The table summarizes PBE results from VASP for the electron affinity, ionisation energy and band gap of 13 films with (11-20) faces. The crystal structures had been relaxed beforehand with PBEsol.

| crystal | crystal structure | film | electron affinity (eV) | ionisation energy (eV) | band gap (eV) |
|---|---|---|---|---|---|
| LaOF(11-20) | R-3m | 8.0 Å | 1.117 | 4.8 | 3.646 |
| La2ScAlO6(11-20) | R-3 | 11.1 Å | 2.101 | 5.9 | 3.821 |
| Li4PCl(11-20) | R-3m | 4.2 Å | 2.196 | 3.8 | 1.643 |
| AlBN2(11-20) | P3m1 | 7.1 Å | 2.531 | 4.9 | 2.400 |
| Si2Ge3Sn(11-20) | P3m1 | 4.1 Å, H-capped | 2.939 | 5.0 | 2.012 |
| Ge2SnS3(11-20) | P3m1 | 3.8 Å | 3.716 | 4.9 | 1.163 |
| CaCd2As2(11-20) | P-3m1 | 8.7 Å | 3.727 | 4.2 | 0.469 |
| Hg2TeS(11-20) | R3m | 4.4 Å | 3.936 | 5.2 | 1.287 |
| In3As2P(11-20) | P3m1 | 8.5 Å | 3.967 | 5.0 | 1.019 |
| Cd2PCl(11-20) | – | 9 Å, P at the surface | 4.356 | 5.3 | 0.952 |
| ZnSiN2(11-20) | R3m | 4.6 Å | 4.482 | 5.5 | 1.054 |
| GaInS3(11-20) | R3c | 12.7 Å | 5.135 | 6.6 | 1.466 |
| CdSnO3(11-20) | R-3 | 11.0 Å | 5.677 | 6.8 | 1.139 |

There is a general trend for the band gap to be smaller where the electron affinity is larger. Still, there are departures from the trend, such as GaInS3(11-20) and CaCd2As2(11-20). Here GaInS3(11-20) has the larger electron affinity, at 5.135 eV against 3.727 eV, while its band gap is larger, at 1.466 eV against 0.469 eV. We see a further exception when comparing CdSnO3(11-20) with Cd2PCl(11-20). The electron affinity is larger for CdSnO3(11-20) than for Cd2PCl(11-20) (5.677 eV and 4.356 eV), whereas the band gap of CdSnO3(11-20), 1.139 eV, is larger than the 0.952 eV of Cd2PCl(11-20). The mean band gap is 2.869 eV among the 3 crystals that contain oxygen and 1.347 eV among the rest. At one end of the range sits La2ScAlO6(11-20), with a band gap of 3.821 eV. At the other end is CaCd2As2(11-20), with 0.469 eV.